**Calculated values: bulk modulus, shear modulus and formation energy of crystals of space group Cm that contain carbon**

This table gives calculated bulk modulus, shear modulus and formation energy for 11 crystals of space group Cm that contain carbon. The calculations used PET-MAD-S 1.6 and were run in UPET 0.3.1.

| crystal | bulk modulus (GPa) | shear modulus (GPa) | formation energy (eV/atom) |
|---|---|---|---|
| Si8GeSn6C | 67.7 | 34.00 | 0.3056 |
| SiGe6Sn4C | 62.7 | 37.26 | 0.2516 |
| SrTaNb2C6 | 169.2 | 42.03 | −0.0465 |
| Si2Ge2SnC | 92.1 | 52.31 | 0.2885 |
| SrTa2NbC6 | 166.3 | 52.42 | −0.0361 |
| HfSnC2 | 147.1 | 56.69 | 0.1258 |
| ZrHf5CN5 | 222.5 | 143.07 | −1.8283 |
| Si5PbC6 | 194.2 | 145.80 | 0.0873 |
| Ta2NbV2C5 | 218.4 | 146.99 | −0.6546 |
| Zr4HfC2N3 | 213.4 | 156.14 | −1.6768 |
| TaWCN | 284.1 | 189.51 | −0.6385 |

The highest formation energy belongs to Si8GeSn6C (0.3056 eV/atom), the lowest to ZrHf5CN5 (−1.8283 eV/atom). In most cases, a crystal with a higher formation energy than another has the lower bulk modulus of the two. Against this tendency, the bulk modulus of TaWCN is higher than that of Zr4HfC2N3, 284.1 GPa as opposed to 213.4 GPa, even though TaWCN has the higher formation energy of the two (−0.6385 eV/atom as opposed to −1.6768 eV/atom). Taken as a group, the 3 crystals that contain nitrogen average −1.3812 eV/atom in formation energy. The others average 0.0402 eV/atom.